Below are the density of states near the Fermi level and work function of 10 single layers. The values come from WC calculations done in Quantum ESPRESSO 7.5, not from measurement. All structures were first relaxed with PBEsol and then used as they were.

| crystal | DOS within 0.2 eV of the Fermi level (states/eV per atom) | work function (eV) |
|---|---|---|
| WSnO3 | 0.55 | 3.709 |
| NbWTe4 | 0.67 | 4.949 |
| NiCuBr4 | 0.73 | 5.891 |
| V2GeO2 | 0.85 | 5.353 |
| Ta2GeO2 | 0.58 | 5.131 |
| Nb2GeO2 | 0.73 | 5.225 |
| ZrTiPTe2 | 0.47 | 5.002 |
| NbWS4 | 0.45 | 5.931 |
| MgFeBr3Cl | 0.64 | 5.086 |
| NbWSe4 | 0.59 | 5.385 |

The work function does not follow the density of states near the Fermi level in any clear way in this set.